Listed below are 8 crystals of the CsCl type together with their volume per atom and density, as calculated in VASP 6.6.1 at the PBE level. The mean atomic mass is simply read off from the formula of each crystal, not obtained from the calculations.

```json
[
  {"crystal": "ReW", "volume per atom (Å³)": 15.6, "density (g/cm³)": 19.72, "mean atomic mass (u)": 185},
  {"crystal": "RuBi", "volume per atom (Å³)": 19.7, "density (g/cm³)": 13.05, "mean atomic mass (u)": 155},
  {"crystal": "LiW", "volume per atom (Å³)": 13.3, "density (g/cm³)": 11.90, "mean atomic mass (u)": 95},
  {"crystal": "SrCr", "volume per atom (Å³)": 32.7, "density (g/cm³)": 3.55, "mean atomic mass (u)": 70},
  {"crystal": "CaNb", "volume per atom (Å³)": 24.8, "density (g/cm³)": 4.46, "mean atomic mass (u)": 66},
  {"crystal": "GaP", "volume per atom (Å³)": 16.5, "density (g/cm³)": 5.06, "mean atomic mass (u)": 50},
  {"crystal": "MgS", "volume per atom (Å³)": 17.5, "density (g/cm³)": 2.68, "mean atomic mass (u)": 28},
  {"crystal": "CaLi", "volume per atom (Å³)": 30.7, "density (g/cm³)": 1.27, "mean atomic mass (u)": 24}
]
```

For the density, the extremes are ReW (19.72 g/cm³) and CaLi (1.27 g/cm³), the former being the highest and the latter the lowest. The density and the mean atomic mass tend to rise together: a higher density mostly goes with a higher mean atomic mass. The trend does not hold for GaP and SrCr. Although the density of GaP is higher (5.06 g/cm³ against 3.55 g/cm³), its mean atomic mass of 50 u is lower than the 70 u of SrCr. It may seem odd that SrCr, with the heavier atoms, is less dense than GaP. The explanation is simply that its atoms take up more room (32.7 Å³ against 16.5 Å³), and density is mean atomic mass over volume per atom.